**A comparison of substitution energy, maximum gap near the Fermi level, change in volume per atom and distance to the site's neighbours across point defects in crystals that contain zinc**

For 6 point defects in crystals that contain zinc, the substitution energy, maximum gap near the Fermi level, change in volume per atom and distance to the site's neighbours were calculated with PBE using VASP, and the results are gathered in the following table.

| crystal | crystal structure | defect | substitution energy (eV) | max. gap near the Fermi level (eV) | change in volume (%) | mean distance to neighbours (Å) |
|---|---|---|---|---|---|---|
| InGaZnO4 | R3m | Mg-doped, cell of 28 atoms | -2.6 | 1.33 | -0.185 | 2.013 |
| Zn2Al3GaO8 | R-3m | Mg-doped, cell of 28 atoms | -2.6 | 3.57 | -0.079 | 1.974 |
| MgZnCdO3 | Imm2 | Sb-doped, cell of 30 atoms | 1.1 | 1.09 | 1.206 | 2.160 |
| Mg2ZnS3 | Immm | Ag-doped, cell of 30 atoms | 1.6 | 1.11 | 1.519 | 2.677 |
| MgZn2CdO4 | P3m1 | F-doped, cell of 32 atoms | -0.3 | 0.30 | 1.712 | 2.225 |
| Zn2SiO4 | I-42d | Au-doped, cell of 28 atoms | 4.5 | 1.46 | 2.269 | 2.253 |

Although the distance to the site's neighbours of F-doped MgZn2CdO4 (2.225 Å) is almost identical to that of Au-doped Zn2SiO4 (2.253 Å), the two differ markedly in substitution energy, with -0.3 eV against 4.5 eV. There is a general tendency for the substitution energy to increase along with the distance to the site's neighbours: a larger distance to the site's neighbours usually goes together with a higher substitution energy. An exception can be seen in Ag-doped Mg2ZnS3 compared with Au-doped Zn2SiO4, since Ag-doped Mg2ZnS3 has a larger distance to the site's neighbours (2.677 Å as opposed to 2.253 Å) but a lower substitution energy (1.6 eV as opposed to 4.5 eV). All defects are treated as neutral, with their energies given for the exchange of atoms with the pure elements.